## Films with (0001) faces: mean nearest-neighbour distance and work function

Here we compare 9 films with (0001) faces by their mean nearest-neighbour distance and work function. All values come from calculations with PW91 in SIESTA.

```
crystal	crystal structure	film	mean nearest-neighbour distance (Å)	work function (eV)
Pd(0001)	hcp	11.4 Å	2.7677	5.25
NiPtRe6(0001)	–	9 Å, Pt at the surface	2.6150	5.09
NiPdRe6(0001)	–	9 Å, Pd at the surface	2.6096	5.08
NiRe3(0001)	–	9 Å, Ni at the surface	2.5964	4.95
CoNiRe6(0001)	–	9 Å, Co at the surface	2.5958	4.92
GaCu3(0001)	P6_3/mmc	4.3 Å	2.6089	4.52
Te(0001)	P3_221	10.0 Å	2.8670	4.51
Ag(0001)	hcp	14.4 Å	2.9379	4.38
Al3Ni2(0001)	P-3m1	9.8 Å	2.4389	3.86
```

Knowing the work function of a crystal in this table tells us little about its mean nearest-neighbour distance. The smallest mean nearest-neighbour distance belongs to Al3Ni2(0001) (2.4389 Å), the largest mean nearest-neighbour distance to Ag(0001) (2.9379 Å).